The table below lists the formation energy, elastic constant C44 and Debye temperature of 12 crystals of space group R-3m that contain nitrogen, all calculated with PET-MAD-S 1.6+D3(BJ) in UPET.

| crystal | formation energy (eV/atom) | C44 (GPa) | elastic Debye temperature (K) |
|---|---|---|---|
| YSc2Al2N5 | −1.8288 | 143 | 834 |
| YSc3Al4N8 | −1.7805 | 154 | 905 |
| Sc2Al2GaN5 | −1.5520 | 157 | 915 |
| Sc2Al2InN5 | −1.4674 | 150 | 825 |
| Hf3Si3N8 | −1.2949 | 79 | 496 |
| ScAl2InN4 | −1.2647 | 146 | 812 |
| Zr3Si3N8 | −1.2119 | 71 | 603 |
| ScInN2 | −1.1560 | 96 | 617 |
| Si3Ge3N8 | −0.7081 | 188 | 984 |
| MgGeN2 | −0.6061 | 149 | 846 |
| SiGe5N8 | −0.3291 | 161 | 843 |
| ZnGeN2 | 0.0064 | 68 | 612 |

Within this table, knowing the formation energy of a crystal gives little indication of its Debye temperature. Of all entries, ZnGeN2 shows the highest formation energy (0.0064 eV/atom). At the other end stands YSc2Al2N5, with −1.8288 eV/atom.